Formation energy and volume per atom of crystals that contain titanium

Quantum ESPRESSO 7.5 calculations with vdW-DF3-opt2 gave the formation energy and volume per atom of the 10 crystals that contain titanium tabulated below.

| crystal | structure | formation energy (eV/atom) | volume per atom (Å³) |
|---|---|---|---|
| TiTaNb2C4 | P3m1 | -0.23 | 12.617 |
| Ti3NbGe2 | I4mm | -0.59 | 16.045 |
| ZrTi3Ge2 | I4mm | -0.68 | 16.912 |
| TiSiC2 | Pmc2_1 | -0.18 | 11.395 |
| Ti2In | P6_3/mmc | -0.13 | 18.120 |
| Ti3Al2W | P4/mmm | -0.31 | 15.957 |
| Ti6TaCu4Mo | I4/mmm | -0.06 | 14.874 |
| Ti3Ru2W | P4/mmm | -0.51 | 14.785 |
| TiB2 | I4_1/amd | -1.08 | 8.437 |
| Ti3TaGe2 | I4mm | -0.54 | 15.975 |

The volume per atom is largest for Ti2In and smallest for TiB2, at 18.120 Å³ and 8.437 Å³. No clear link between formation energy and volume per atom appears here. Crystals that contain germanium (3 in the table) average 16.311 Å³ in volume per atom, the remaining ones 13.741 Å³.